# Density and mean nearest-neighbour distance of crystals of space group R-3m that contain tellurium

Here are calculated density and mean nearest-neighbour distance for 18 crystals of space group R-3m that contain tellurium. The calculations were done with PET-MAD-S 1.6+D3(BJ) in UPET. I took the mean atomic mass straight from the formula, not from the calculations.

| crystal | density (g/cm³) | mean atomic mass (u) | mean nearest-neighbour distance (Å) |
|---|---|---|---|
| Sb2TeSe2 | 6.109 | 106 | 2.87 |
| Bi2Te2Se | 7.663 | 150 | 3.05 |
| MgTe | 3.903 | 76 | 2.78 |
| BTe | 5.692 | 69 | 1.99 |
| Bi4Te3Se3 | 7.627 | 146 | 2.99 |
| Sb2TeS2 | 5.398 | 87 | 2.77 |
| Sb2Te3 | 6.326 | 125 | 3.02 |
| As2Te3 | 6.244 | 107 | 2.86 |
| PbBi6Te10 | 7.662 | 161 | 3.11 |
| Bi2TeI | 7.379 | 168 | 3.09 |
| Bi2Te2S | 7.481 | 141 | 3.01 |
| Bi2Te3 | 7.597 | 160 | 3.09 |
| Sb8Te9 | 6.399 | 125 | 3.01 |
| Bi2TeSe2 | 7.610 | 141 | 2.94 |
| ZnTe | 5.851 | 96 | 2.65 |
| Bi8Te9 | 7.900 | 166 | 3.09 |
| BeTe | 4.862 | 68 | 2.46 |
| Sb2Te2Se | 6.176 | 116 | 2.98 |

Mean nearest-neighbour distance ranges from 1.99 Å for BTe up to 3.11 Å for PbBi6Te10. Crystals with a higher mean atomic mass mostly have a larger mean nearest-neighbour distance as well, though not in every case. One exception is Bi4Te3Se3: its mean atomic mass is higher than that of Sb2Te3 (146 u against 125 u), yet its mean nearest-neighbour distance is smaller (2.99 Å against 3.02 Å). As2Te3 2.86 Å, Sb2Te3 3.02 Å, Bi2Te3 3.09 Å: replacing one element by heavier members of its group raises the mean nearest-neighbour distance at every step. BTe and BeTe are close in mean atomic mass, at 69 u and 68 u, yet their mean nearest-neighbour distances are 1.99 Å and 2.46 Å.